For 9 crystals that contain tin, the volume per atom, Debye temperature and density were calculated with PW91, using VASP, and are given in the following table. The column of mean atomic masses does not derive from the calculations. It follows from the composition given by the formula.

```
crystal                volume per atom (Å³)  mean atomic mass (u)  elastic Debye temperature (K)  density (g/cm³)
SiSn2Pb (P-4m2)                        33.8                118.18                          186.2            5.804
SnPbTe2 (P4/mmm)                       34.2                145.28                          195.8            7.060
SiSn5 (P-3m1)                          33.9                103.61                          210.8            5.077
TiNiSn (half-Heusler)                  17.6                 75.09                          389.9            7.093
Si7Ge8Sn (P-4m2)                       23.0                 56.02                          410.4            4.045
Si6GeSn (R3m)                          22.6                 44.98                          460.5            3.311
SrSn2PbO6 (Fm-3m)                      13.9                 62.82                          466.5            7.493
SrCaSn2O6 (Fm-3m)                      13.7                 46.11                          546.3            5.603
GeSnO4 (Cmmm)                          11.2                 42.56                          592.8            6.308
```

Of all crystals listed, GeSnO4 has the highest Debye temperature (592.8 K) and SiSn2Pb the lowest (186.2 K). A higher Debye temperature goes, as a rule, with a lower mean atomic mass. An exception is SnPbTe2 compared with SiSn2Pb. Although SnPbTe2 has the higher Debye temperature, 195.8 K against 186.2 K, its mean atomic mass of 145.28 u is higher than the 118.18 u of SiSn2Pb. Of the crystals listed, 3 contain oxygen. Their mean Debye temperature is 535.2 K, while that of the others is 308.9 K.